# Results table: minimum direct gap and electron affinity of sheets that contain selenium

Calculated with optB86b-vdW in VASP, the minimum direct gap and electron affinity of 17 sheets that contain selenium are collected in the table below. Structures used here had been relaxed beforehand with PBE+D3(BJ).

```
crystal                             form  minimum direct gap (eV)  electron affinity (eV)
WSeS                        single layer                     1.79                    3.71
MoSe2                       single layer                     1.56                    3.92
MoSeS                       single layer                     1.68                    4.05
WMoSe4                          3 layers                     1.21                    4.16
GaSe                            3 layers                     1.24                    4.27
W2SeS3                          2 layers                     1.55                    4.29
Mo2Se3S                         2 layers                     1.32                    4.42
InSe                        single layer                     1.70                    4.54
PtSnSe2S2                   single layer                     1.49                    4.89
ZrSe3                       single layer                     0.50                    5.08
BiSbSe3                     single layer                     1.09                    5.11
ZrHfSe2S2                   single layer                     0.55                    5.42
Zr2Se3S                         2 layers                     0.38                    5.45
SnSeS                           3 layers                     0.80                    5.47
GeSnSe4                     single layer                     0.36                    5.66
HfSe2      turned 180°, Se over a hollow                     0.89                    5.70
GeSn3Se8                        2 layers                     0.37                    5.73
```

- Minimum direct gap ranges from 0.36 eV for GeSnSe4 up to 1.79 eV for WSeS.
- Where minimum direct gap is larger, electron affinity is usually smaller.
- Compare InSe with WMoSe4. The minimum direct gap of InSe is larger (1.70 eV against 1.21 eV), yet its electron affinity (4.54 eV) is larger than that of WMoSe4 (4.16 eV).